Crystals that contain manganese: density, mean nearest-neighbour distance and net spin moment per atom

For 11 crystals that contain manganese I ran r2SCAN calculations in GPAW 26.7.0 to get the density, mean nearest-neighbour distance and net spin moment per atom. The values are in the table.

```
crystal	density (g/cm³)	mean nearest-neighbour distance (Å)	net moment per atom (μB)
KLiMnCl6 (P312)	2.222	2.403	0.33
Li6MnCl8 (Fm-3m)	2.306	2.552	0.33
MnHO2 (P2_1/c)	4.280	1.377	0.00
SrMnSbF (P4/nmm)	5.304	2.629	0.00
MnCu2SnSe4 (I-42m)	5.387	2.457	0.62
La2MnAlSe6 (Fm-3m)	5.786	2.663	0.40
MnGa2 (P4/mmm)	6.601	2.525	0.69
LaMnO3 (cubic perovskite)	6.707	2.118	0.80
MnAlCo2 (P4/mmm)	7.248	2.446	1.02
Mn2CoNi (P4/mmm)	7.836	2.491	2.26
MnPt3 (Cu3Au type)	17.647	2.772	1.15
```

The density runs from 2.222 g/cm³ for KLiMnCl6 up to 17.647 g/cm³ for MnPt3. I see a tendency for the density to be higher where the net spin moment per atom is larger. Compare KLiMnCl6 and MnHO2. The net spin moment per atom of KLiMnCl6 is larger (0.33 μB against 0.00 μB), and still its density is lower (2.222 g/cm³ against 4.280 g/cm³).